The table lists the maximum shift of a host atom, defect formation energy, maximum atomic spin moment and outward shift of the neighbours of 8 point defects in crystals that contain cobalt, calculated with PBEsol in the unnamed plane-wave code.

| crystal | crystal structure | defect | max. shift of a host atom (Å) | defect formation energy (eV) | max. spin moment of an atom (μB) | mean outward shift of neighbours (Å) |
|---|---|---|---|---|---|---|
| Ga3Co2Ir | P4/mmm | Ir vacancy, cell of 23 atoms | 0.070 | 0.73 | 0.40 | -0.034 |
| HfCoNiSi2 | C2/m | Co-on-Hf antisite, cell of 30 atoms | 0.065 | 3.61 | 0.56 | -0.002 |
| TiTa2NbCo8 | P3m1 | Ta vacancy (next to 12 Co, 3 Nb and 1 Ti), cell of 35 atoms | 0.326 | 2.60 | 0.65 | -0.039 |
| Ti2CoNiO6 | R3 | Co-on-Ti antisite (site 1 of 2), cell of 40 atoms | 0.116 | 6.13 | 2.49 | -0.018 |
| CoF2 | P4_2/mnm | F vacancy, −1.6% biaxial strain in the (001) plane, cell of 23 atoms | 0.090 | 4.45 | 2.50 | -0.059 |
| Fe2Co3Cu3 | P4mm | Fe-on-Cu antisite (next to 2 Co, 6 Cu and 4 Fe), cell of 32 atoms | 0.031 | -0.10 | 2.62 | -0.007 |
| GaFe3Co4 | P4/mmm | Ga-on-Fe antisite (site 3 of 3), cell of 32 atoms | 0.026 | -0.47 | 2.79 | 0.025 |
| Fe2CoNi4Pd | Pmmm | Ni vacancy (site 1 of 3), cell of 31 atoms | 0.047 | 1.97 | 2.88 | -0.018 |

- Crystals with a larger maximum shift of a host atom tend to have a smaller outward shift of the neighbours.
- The Co-on-Ti antisite in Ti2CoNiO6 and the Ir vacancy in Ga3Co2Ir run against this tendency. The maximum shift of a host atom of the Co-on-Ti antisite in Ti2CoNiO6 is larger (0.116 Å against 0.070 Å), yet its outward shift of the neighbours is larger (-0.018 Å against -0.034 Å).
- In terms of outward shift of the neighbours, the Ga-on-Fe antisite in GaFe3Co4 (0.025 Å) and the F vacancy in CoF2 (-0.059 Å) mark the two ends of the range.
- Of the crystals listed, 3 contain iron. Their mean outward shift of the neighbours is 0.000 Å, while that of the others is -0.030 Å.

Only neutral defects are treated here, and the energies assume exchange of atoms with the pure elements.